Fermi velocity and density for crystals that contain vanadium

Here are Fermi velocity and density for 18 crystals that contain vanadium. The calculations used LAK and were carried out in VASP 6.6.1. Unlike the other columns, the mean atomic mass needs no calculation. It is fixed by the formula.

```
crystal     structure  mean Fermi velocity (×10⁵ m/s)  mean atomic mass (u)  density (g/cm³)
VW          CsCl type                           5.391                 117.4           13.130
VNi3           I4/mmm                           2.821                  56.8            8.268
VRu         CsCl type                           3.148                  76.0            9.148
VN        zinc blende                           2.465                  32.5            4.854
VSi2           I4/mmm                           5.517                  35.7            4.665
VWC2             Pmm2                           2.842                  64.7           10.654
VH          rock salt                           2.663                  26.0            5.547
VAl              Cmmm                           3.959                  39.0            4.486
VMo              Cmmm                           4.797                  73.4            8.093
V2Ni     antifluorite                           2.310                  53.5            5.989
TiVSi2           R-3m                           3.045                  38.7            4.106
VB2            P6/mmm                           5.076                  24.2            5.078
VAl           WC type                           3.871                  39.0            4.442
TiVC2            R-3m                           4.281                  30.7            5.264
NbV              Cmmm                           4.072                  71.9            7.217
VN          NiAs type                           2.680                  32.5            6.185
VMoC2           P-3m1                           2.935                  42.7            6.986
VWCN              R3m                           4.551                  65.2           10.842
```

The density ranges from 4.106 g/cm³ for TiVSi2 to 13.130 g/cm³ for VW. Crystals with a higher density mostly have a higher mean atomic mass as well.

VH and VAl (WC type) run against this tendency. The density of VH is higher, at 5.547 g/cm³ against 4.442 g/cm³. Yet its mean atomic mass is lower, at 26.0 u against 39.0 u. The volume per atom is 14.57 Å³ for VAl (WC type) and 7.78 Å³ for VH. This difference outweighs the heavier atoms of VAl (WC type). That is why VAl (WC type) is less dense than VH.